Fermi velocity and maximum atomic spin moment of crystals that contain manganese

Calculations with LAK in VASP supply the Fermi velocity and maximum atomic spin moment of 11 crystals that contain manganese, which the following table sets side by side. The atomic positions and cell shapes are relaxed beforehand with PBEsol. We take the mean atomic mass straight from each formula rather than from the calculations.

\begin{tabular}{lrrr}
\hline
crystal & mean atomic mass (u) & mean Fermi velocity (×10⁵ m/s) & max. spin moment of an atom (μB) \\
\hline
LuMnRh2 (Heusler) & 109 & 4.65 & 4.0 \\
MnFe2Co (R-3m) & 56 & 4.31 & 2.8 \\
MnCo2Pt (Pmmm) & 92 & 2.81 & 3.4 \\
MnGa (P4/mmm) & 62 & 5.28 & 3.0 \\
MnNi2Pt (Cmmm) & 92 & 4.56 & 3.8 \\
MnRu2Si (Heusler) & 71 & 3.73 & 3.3 \\
MnFe2Si (Heusler) & 49 & 2.92 & 2.4 \\
MnMo (R-3m) & 75 & 4.52 & 3.0 \\
MnCo2Sb (Heusler) & 74 & 8.71 & 3.6 \\
MnRh2Ge (Heusler) & 83 & 6.52 & 3.9 \\
TiMnRh2 (Heusler) & 77 & 4.11 & 4.0 \\
\hline
\end{tabular}

Split the table in two: 3 crystals contain rhodium and average a maximum atomic spin moment of 4.0 μB, and the remaining ones average 3.2 μB. Where the mean atomic mass is higher, the maximum atomic spin moment tends to be larger too. The trend does not hold for MnCo2Pt and TiMnRh2. The mean atomic mass of MnCo2Pt (92 u) exceeds that of TiMnRh2 (77 u), while the maximum atomic spin moment of MnCo2Pt (3.4 μB) is smaller than the 4.0 μB of TiMnRh2.